# Distance to the site's neighbours and substitution energy of point defects in crystals that contain antimony: calculated values

Each row of the table is one of 13 point defects in crystals that contain antimony. The columns give distance to the site's neighbours and substitution energy, calculated with PBEsol and the program VASP 6.6.1.

\begin{tabular}{lrrrr}
\hline
crystal & crystal structure & defect & mean distance to neighbours (Å) & substitution energy (eV) \\
\hline
LaPtSb & half-Heusler & Cd-doped, cell of 24 atoms & 3.015 & 1.804 \\
Rb3Sb & P6\_3/mmc & Sn-doped, cell of 24 atoms & 3.964 & 1.467 \\
VCoSb & half-Heusler & W-doped, cell of 24 atoms & 2.425 & 1.394 \\
AlGa3SbAs3 & Amm2 & Hg-doped, cell of 32 atoms & 2.621 & 1.212 \\
Ga3Sb2As & Imm2 & Ge-doped, cell of 30 atoms & 2.629 & 1.027 \\
Al2GaSb3 & Imm2 & Sn-doped, cell of 30 atoms & 2.630 & 0.830 \\
InAlSb2 & R3m & Sn-doped, cell of 28 atoms & 2.687 & 0.816 \\
AlGaSbAs & R3m & Zn-doped, cell of 28 atoms & 2.518 & 0.468 \\
Li3SbS3 & R-3 & Si-doped, cell of 28 atoms & 2.186 & 0.443 \\
GaSbP6 & R3m & Zn-doped, +2\% biaxial strain in the (0001) plane, cell of 32 atoms & 2.733 & 0.195 \\
AlGaIn2Sb4 & P-4m2 & Mg-doped, cell of 32 atoms & 2.767 & 0.113 \\
GeBiSbSe4 & – & Sn-doped, sheet, cell of 28 atoms & 2.915 & -0.368 \\
Ga2AgSbS5 & – & Sn-doped, sheet, cell of 36 atoms & 2.783 & -0.633 \\
\hline
\end{tabular}

Plotting the distance to the site's neighbours against the substitution energy would give a scattered picture. In this table the two show no clear connection. Look at the column for the distance to the site's neighbours. Its largest entry, 3.964 Å, is that of Sn-doped Rb3Sb. Its smallest entry, 2.186 Å, is that of Si-doped Li3SbS3. Every defect in this exercise is neutral. The defect energies are taken relative to the pure elements.